# Computed mean nearest-neighbour distance and surface energy across films with (10-10) faces

For 7 films with (10-10) faces, the mean nearest-neighbour distance and surface energy were calculated in VASP 6.6.1 at the PBEsol level and are listed below.

```
crystal         crystal structure    film  mean nearest-neighbour distance (Å)  surface energy (J/m²)
ZrMoP(10-10)                P-62m   6.0 Å                               2.5481                  2.461
Al(10-10)                     hcp   9.8 Å                               2.8061                  0.967
PdTe2(10-10)            CdI2 type  17.5 Å                               2.6566                  0.593
Cd3Se2S(10-10)              P-3m1  13.6 Å                               2.5714                  0.559
LiIO3(10-10)                 P6_3  18.7 Å                               1.8642                  0.477
ZnSe(10-10)              wurtzite  10.3 Å                               2.3923                  0.364
LiAgCl2(10-10)               R-3m   6.5 Å                               2.3711                  0.275
```

By and large, mean nearest-neighbour distance increases along with surface energy across these crystals. Against the tendency, ZrMoP(10-10) shows a higher surface energy than PdTe2(10-10) (2.461 J/m² vs. 0.593 J/m²), while its mean nearest-neighbour distance is smaller (2.5481 Å vs. 2.6566 Å). At the top of the surface energy range sits ZrMoP(10-10) with 2.461 J/m². At the bottom is LiAgCl2(10-10) with 0.275 J/m².